# Computed values of change in volume per atom and distance to the site's neighbours for lead-doped crystals

Listed here are 11 lead-doped crystals together with their change in volume per atom and distance to the site's neighbours, each calculated with PBEsol in the unnamed code.

| crystal | crystal structure | defect | change in volume (%) | mean distance to neighbours (Å) |
|---|---|---|---|---|
| GaInTe2 | R-3m | Pb-doped, cell of 52 atoms | 0.585 | 3.134 |
| Al3In | I4/mmm | Pb-doped, cell of 32 atoms | 3.029 | 3.115 |
| AlGa3Sb4 | Cm | Pb-doped, cell of 32 atoms | 2.369 | 2.924 |
| Zn2GaAgSe4 | I-42m | Pb-doped, cell of 32 atoms | 2.888 | 2.760 |
| Ga2Ag2TeS3 | C2 | Pb-doped, cell of 32 atoms | 2.691 | 2.753 |
| GaInP2 | P-4m2 | Pb-doped, cell of 32 atoms | 1.499 | 2.662 |
| Si | Cmcm | Pb-doped, cell of 60 atoms | 1.378 | 2.579 |
| FeRuBi2O6 | R3 | Pb-doped, cell of 40 atoms | 3.178 | 2.386 |
| Sc4C3 | I-43d | Pb-doped, cell of 28 atoms | 1.792 | 2.337 |
| Sc2O3 | C2/m | Pb-doped, cell of 30 atoms | 3.188 | 2.310 |
| AlGa3In2N6 | P3m1 | Pb-doped, cell of 48 atoms | 0.946 | 2.189 |

Comparing the distance to the site's neighbours with the change in volume per atom across the table reveals no clear pattern.